The table lists the Debye temperature, bulk modulus and longitudinal speed of sound of 12 crystals of three elements, calculated with PET-OMat-S in UPET.

```
crystal           elastic Debye temperature (K)  bulk modulus (GPa)  longitudinal speed of sound (km/s)
Cu4GeTe5 (R-3m)                             215                66.5                               3.639
TaSeN (P4/nmm)                              351               167.4                               4.931
Mo3Si5Ge (Cm)                               658               193.6                               7.742
Sc4CN3 (Pm-3m)                              761               179.8                               8.981
NbRu6Mo (P4/mmm)                            455               268.8                               6.213
TiNbO4 (Pmn2_1)                             646               206.1                               8.213
LiYTe2 (R3m)                                104                19.0                               2.515
TiNbS4 (Cmmm)                               331                86.2                               5.755
InFe3C (Pm-3m)                              486               131.4                               5.489
TiCo4W (Pmma)                               476               211.1                               5.850
HfTiGa4 (Pmmm)                              310                92.6                               4.368
Fe6Co5Ni (Cmmm)                             394               171.2                               5.483
```

Of these, NbRu6Mo has the highest bulk modulus (268.8 GPa) and LiYTe2 the lowest bulk modulus (19.0 GPa). Where the bulk modulus is higher, the longitudinal speed of sound tends to be higher as well. TaSeN and TiNbS4 go against it. Although the bulk modulus of TaSeN (167.4 GPa) is higher than that of TiNbS4 (86.2 GPa), its longitudinal speed of sound (4.931 km/s) is lower than the 5.755 km/s of TiNbS4.